For 11 gallium vacancies, we report the outward shift of the neighbours and maximum shift of a host atom as obtained from calculations with MACE-MPA-0, run in MACE.

```
crystal     crystal structure                                                     defect  mean outward shift of neighbours (Å)  max. shift of a host atom (Å)
GaInTe2                     –          Ga vacancy (site 2 of 2), sheet, cell of 35 atoms                                  -0.6                          1.350
LiGaSe2                   R3m                               Ga vacancy, cell of 27 atoms                                  -0.3                          1.187
BaGa4Se7                   Pc                 Ga vacancy (site 1 of 4), cell of 23 atoms                                  -0.3                          0.988
Ga6SbAs5                   Cm                 Ga vacancy (site 6 of 6), cell of 23 atoms                                  -0.3                          0.446
Ga3Sb2As                 Imm2       Ga vacancy (next to 1 As and 3 Sb), cell of 29 atoms                                  -0.3                          0.344
GaInCuO4                  R3m                               Ga vacancy, cell of 27 atoms                                   0.2                          0.307
NbVGa6                   C2/m  Ga vacancy (next to 8 Ga, 3 Nb and 1 V), cell of 23 atoms                                  -0.1                          0.290
Al3Ga2InN6                 P1                 Ga vacancy (site 2 of 2), cell of 35 atoms                                   0.3                          0.287
GaAs              zinc blende                               Ga vacancy, cell of 53 atoms                                  -0.2                          0.239
AlGa5P6                  P3m1                 Ga vacancy (site 4 of 5), cell of 35 atoms                                  -0.1                          0.193
Ga5Pd                  I4/mcm                Ga vacancy (10-fold site), cell of 47 atoms                                  -0.1                          0.189
```

Across the table, crystals with a larger outward shift of the neighbours tend to have a smaller maximum shift of a host atom, although the trend is not strict. Set against the Ga vacancy in GaAs, the Ga vacancy in GaInCuO4 breaks the pattern: with 0.2 Å its outward shift of the neighbours is larger than the -0.2 Å of the Ga vacancy in GaAs, but with 0.307 Å its maximum shift of a host atom is larger than the 0.239 Å of the Ga vacancy in GaAs.

A further exception is the Ga vacancy in Al3Ga2InN6, which has a larger outward shift of the neighbours than the Ga vacancy in Ga5Pd (0.3 Å against -0.1 Å), yet its maximum shift of a host atom, at 0.287 Å, is larger than that of the Ga vacancy in Ga5Pd, which is 0.189 Å. Of all entries, the Ga vacancy in GaInTe2 has the largest maximum shift of a host atom, at 1.350 Å, while the Ga vacancy in Ga5Pd has the smallest maximum shift of a host atom, at 0.189 Å.